For 8 sulfur-doped crystals, we calculated the distance to the site's neighbours and maximum gap near the Fermi level with PBE+D3(BJ), using VASP, and the results are collected in the table below.

```
crystal    crystal structure                                                               defect  mean distance to neighbours (Å)  max. gap near the Fermi level (eV)
Ge3N4                 P6_3/m                                            S-doped, cell of 28 atoms                           2.2715                                 1.1
GaSe                     R3m                                            S-doped, cell of 28 atoms                           2.3616                                 0.8
Ga2InSe3                P3m1                                            S-doped, cell of 36 atoms                           2.3890                                 0.5
MoTeSe                   R3m                                            S-doped, cell of 48 atoms                           2.4028                                 0.6
WMo3TeSe7                 Cm                                            S-doped, cell of 24 atoms                           2.4090                                 0.7
CdHgBr4                P-4m2  S-doped, +0.75% biaxial strain in the (001) plane, cell of 24 atoms                           2.4459                                 1.3
SbOF                    Pnma                                            S-doped, cell of 24 atoms                           2.4703                                 2.6
As2Se3                  C2/m                                            S-doped, cell of 30 atoms                           2.5064                                 0.6
```

The data give no clear sign that the maximum gap near the Fermi level depends on the distance to the site's neighbours in this set. The largest maximum gap near the Fermi level in the table belongs to S-doped SbOF (2.6 eV), and the smallest belongs to S-doped Ga2InSe3 (0.5 eV).